Consider the 9 crystals that contain ruthenium in the table below, whose density of states near the Fermi level, formation energy and mean nearest-neighbour distance have been obtained from LDA calculations run in Quantum ESPRESSO.

```
crystal    structure  DOS within 0.2 eV of the Fermi level (states/eV per atom)  formation energy (eV/atom)  mean nearest-neighbour distance (Å)
La2AlRuO6      Fm-3m                                                       0.41                       -3.05                                2.027
Al2CoRu         P2_1                                                       0.76                       -0.45                                2.382
ZrRu2MoN2       P4mm                                                       0.77                       -0.03                                2.049
Ru9Re          P-6m2                                                       0.78                       -0.02                                2.620
Ti2CuRu       P4/mmm                                                       0.95                       -0.40                                2.606
CoRhRu2         P2/m                                                       1.12                        0.14                                2.591
PtRu2          P-62m                                                       1.15                        0.06                                2.652
TiAgIrRu        P3m1                                                       1.29                        0.06                                2.659
AuRu         WC type                                                       1.45                        0.52                                2.741
```

The mean nearest-neighbour distance ranges from 2.027 Å for La2AlRuO6 up to 2.741 Å for AuRu. If we order the crystals by density of states near the Fermi level, the mean nearest-neighbour distance mostly increases along the list, so a higher density of states near the Fermi level tends to come with a larger mean nearest-neighbour distance. CoRhRu2 and Ru9Re go against this tendency. CoRhRu2 has the higher density of states near the Fermi level (1.12 states/eV per atom against 0.78 states/eV per atom), yet its mean nearest-neighbour distance is smaller: 2.591 Å against 2.620 Å.